For 10 films that contain cobalt, density of states near the Fermi level, work function, surface energy and maximum atomic spin moment were calculated with LDA using GPAW 26.7.0. The results are given below.

```
crystal,crystal structure,film,DOS within 0.2 eV of the Fermi level (states/eV per atom),work function (eV),surface energy (J/m²),max. spin moment of an atom (μB)
CoIrRu(11-20),P3m1,6.6 Å,1.411,4.868,3.3,1.33
Co3Cu2(001),Immm,12.1 Å,1.222,4.592,3.3,1.67
CoAg(11-20),WC type,6.6 Å,1.092,4.702,1.5,1.68
CoRh(100),Pmmn,6.5 Å,1.705,4.865,3.0,1.73
Co4Cu(001),Immm,12.2 Å,1.067,4.901,3.2,1.74
CoPd(10-10),P-3m1,6.8 Å,1.199,5.375,2.1,1.86
Co2Pd(11-20),CdI2 type,6.4 Å,1.050,4.905,2.5,1.86
FeCoRuSi(110),F-43m,4.0 Å,0.865,5.058,2.5,2.61
MnCoSi(010),Pnma,3.5 Å,0.821,4.806,2.7,2.68
MnCo2Si(110),Heusler,3.9 Å,0.980,4.988,2.6,2.97
```

Of all entries, MnCo2Si(110) shows the largest maximum atomic spin moment (2.97 μB) and CoIrRu(11-20) the smallest (1.33 μB). Crystals with a higher density of states near the Fermi level tend to have a smaller maximum atomic spin moment. The tendency does not hold for CoRh(100) compared with Co3Cu2(001). With density of states near the Fermi level values of 1.705 states/eV per atom and 1.222 states/eV per atom, their maximum atomic spin moments are 1.73 μB and 1.67 μB, so the maximum atomic spin moment of CoRh(100) is larger. Mean maximum atomic spin moment: 2.75 μB for the 3 crystals that contain silicon, 1.70 μB for the remaining ones.